# Crystals of four elements: calculated density and mean nearest-neighbour distance

The density and mean nearest-neighbour distance shown here for 9 crystals of four elements were not measured but calculated, with PET-OMat-S as implemented in UPET. Unlike the other columns, the mean atomic mass was derived from the formula of each crystal rather than calculated.

```
crystal             density (g/cm³)  mean atomic mass (u)  mean nearest-neighbour distance (Å)
Hf2TiSiO8 (Cmm2)                7.1                 46.74                                1.907
Ni2Ru2SiGe3 (Pm)                8.4                 70.69                                2.400
CuAgP2Se2 (Pmc2_1)              5.0                 65.22                                2.292
Zr4AlCdC2 (P-6m2)               6.1                 66.04                                2.507
SrZrNi4P4 (C2/m)                6.3                 53.75                                2.368
La2CdSiO6 (P4/mmm)              6.6                 51.43                                2.069
Co2NiIrSi4 (Pm)                 8.0                 60.14                                2.307
In3BBiAs3 (Amm2)                6.6                 98.63                                2.510
Cs2NaBiI6 (I4/mmm)              4.3                125.92                                3.364
```

The mean atomic mass and the mean nearest-neighbour distance tended to rise together: where the mean atomic mass was higher, the mean nearest-neighbour distance was usually larger as well. This did not hold for CuAgP2Se2 and SrZrNi4P4. The mean atomic mass of CuAgP2Se2, 65.22 u, exceeded that of SrZrNi4P4, 53.75 u, but the mean nearest-neighbour distance of CuAgP2Se2 was smaller, at 2.292 Å against 2.368 Å. Among these crystals, Hf2TiSiO8 had the smallest mean nearest-neighbour distance (1.907 Å) and Cs2NaBiI6 the largest (3.364 Å).